## A table of crystals that contain tin: formation energy and volume per atom

Using PBEsol in GPAW, we calculated the formation energy and volume per atom of 14 crystals that contain tin, and the results are collected in the table below. The mean atomic mass in the table is not a calculated result, but follows directly from each formula.

\begin{tabular}{lrrr}
\hline
crystal & formation energy (eV/atom) & mean atomic mass (u) & volume per atom (Å³) \\
\hline
Sr2HfSnO6 (P4/m) & -2.869 & 56.84 & 13.43 \\
Sr2TiSnO6 (Pmm2) & -2.755 & 43.78 & 12.65 \\
MgCdSnO3 (Pmm2) & -1.504 & 50.57 & 17.02 \\
TiSnPb2S6 (Amm2) & -0.580 & 77.33 & 26.97 \\
Ge7SnSe4S4 (Cmmm) & -0.266 & 66.95 & 20.90 \\
Ge2SnTe3 (Cm) & -0.151 & 107.80 & 27.68 \\
NaSn3 (Cu3Au type) & -0.143 & 94.78 & 25.46 \\
In2Ag9Sn (P-3m1) & -0.052 & 109.93 & 17.85 \\
In5Cu2Sn (P4mm) & 0.045 & 102.49 & 21.21 \\
Co5AuSn2 (Amm2) & 0.120 & 91.13 & 13.40 \\
SiSn (zinc blende) & 0.138 & 73.40 & 26.91 \\
Si3Sn (Fmm2) & 0.190 & 50.74 & 24.55 \\
Si3Sn2Pb3 (Cm) & 0.332 & 117.91 & 30.45 \\
SnC3 (P-4m2) & 1.420 & 38.69 & 10.10 \\
\hline
\end{tabular}

A higher mean atomic mass tends to go with a larger volume per atom in this table. One pair that breaks the pattern is In2Ag9Sn and TiSnPb2S6. Although In2Ag9Sn has a higher mean atomic mass (109.93 u, compared with 77.33 u for TiSnPb2S6), its volume per atom is smaller (17.85 Å³, compared with 26.97 Å³). Co5AuSn2 and Si3Sn break the pattern too: Co5AuSn2 has the higher mean atomic mass (91.13 u against 50.74 u), yet its volume per atom, at 13.40 Å³, is smaller than that of Si3Sn (24.55 Å³).